We calculated the mean nearest-neighbour distance and maximum zone-centre phonon frequency without LO shift of 11 crystals that contain tantalum with SevenNet-l3i5, using SevenNet, and collected the results in the table below. Unlike the other columns, the mean atomic mass was derived from the formula rather than calculated.

```
crystal               mean nearest-neighbour distance (Å)  max. phonon at Γ, no LO shift (cm⁻¹)  mean atomic mass (u)
HfTaNbSi3 (I4mm)                                   2.5802                                423.74                 89.43
YTaPb2S6 (C2/m)                                    2.5726                                408.66                 87.66
HfTaSiC (R3m)                                      2.3508                                548.58                 99.88
Ta5AlSiC3 (R3m)                                    2.3122                                587.82                 99.59
TaNbC2 (C2/m)                                      2.2404                                640.73                 74.47
K3Ta2NbO9 (P-3m1)                                  2.1830                                847.40                 47.74
HfTiTaN3 (P3m1)                                    2.1807                                498.83                 74.89
TaV2C3 (P-6m2)                                     2.0389                                697.88                 53.14
TaVO4 (P-4m2)                                      2.0134                                633.77                 49.31
Ta2NbTl3B2O12 (Amm2)                               1.8730                               1216.76                 64.08
Ta2NbVO10 (Pm)                                     1.8548                                923.87                 47.55
```

In general, a larger mean nearest-neighbour distance went together with a lower maximum zone-centre phonon frequency without LO shift, although not in every case. The tendency did not hold for K3Ta2NbO9 compared with TaVO4: with a larger mean nearest-neighbour distance (2.1830 Å against 2.0134 Å), K3Ta2NbO9 had a higher maximum zone-centre phonon frequency without LO shift, 847.40 cm⁻¹ against 633.77 cm⁻¹. The mean maximum zone-centre phonon frequency without LO shift was 905.45 cm⁻¹ among the 4 crystals that contain oxygen and 543.75 cm⁻¹ among the others. Despite a similar mean nearest-neighbour distance, 2.1830 Å for K3Ta2NbO9 and 2.1807 Å for HfTiTaN3, their maximum zone-centre phonon frequency without LO shift differed markedly, at 847.40 cm⁻¹ and 498.83 cm⁻¹. The extremes of the maximum zone-centre phonon frequency without LO shift were 1216.76 cm⁻¹ for Ta2NbTl3B2O12 and 408.66 cm⁻¹ for YTaPb2S6.